# Crystals of space group Amm2 that contain antimony: volume per atom and density

Calculated with PBEsol in GPAW: volume per atom and density of 10 crystals of space group Amm2 that contain antimony. No calculation went into the mean atomic mass. It is taken from the formula.

```
crystal,volume per atom (Å³),density (g/cm³),mean atomic mass (u)
In5Au3Sn3Sb,25.394,8.953,137
TaPb2SbO6,15.344,8.800,81
CuSbS2,18.465,5.608,62
In4SbAs2P,28.842,5.483,95
Sr2NbSbO6,14.738,5.475,49
AlGaIn2SbAs3,26.807,5.210,84
Cu3SbS4,18.275,5.005,55
Li4SiSnSb4,23.449,4.685,66
Al2Ga2SbAs3,24.408,4.592,67
Ca2CdSb,28.761,4.537,79
```

28.842 Å³ for In4SbAs2P is the largest volume per atom listed. The smallest is 14.738 Å³, for Sr2NbSbO6. Mostly, the mean atomic mass is higher in crystals whose volume per atom is larger. Li4SiSnSb4 and TaPb2SbO6 go against this. Li4SiSnSb4 has the larger volume per atom (23.449 Å³ against 15.344 Å³), yet its mean atomic mass is lower: 66 u against 81 u. Averaged over the 3 crystals that contain indium, the volume per atom comes to 27.014 Å³. Over the others it comes to 20.491 Å³. Some of these crystals exist only on paper. Calculations like these cannot tell which of them can be made.